# Formation energy, minimum direct gap and volume per atom of crystals that contain titanium

Below you find the formation energy, minimum direct gap and volume per atom of 6 crystals that contain titanium. None of these values were measured. They were calculated with RPBE in GPAW.

```
crystal    structure  formation energy (eV/atom)  minimum direct gap (eV)  volume per atom (Å³)
TiSiO4          Cmmm                      -2.505                      1.2                 9.633
Mg2TiSiO6         R3                      -2.580                      3.4                10.049
Ba2TiSnO6      Fm-3m                      -2.421                      2.6                14.183
TiSi2O6         C222                      -2.661                      4.1                16.441
TiO2          P3_121                      -2.912                      3.4                20.609
TiPb2O6         C222                      -1.257                      1.3                24.840
```

The volume per atom is largest for TiPb2O6. Its value is 24.840 Å³. The volume per atom is smallest for TiSiO4. Its value is 9.633 Å³. Next, compare the volume per atom with the minimum direct gap. In this table, the two show no clear relation. Now split the table into two groups. 3 crystals contain silicon. Their mean volume per atom is 12.041 Å³. The remaining crystals have a mean volume per atom of 19.877 Å³.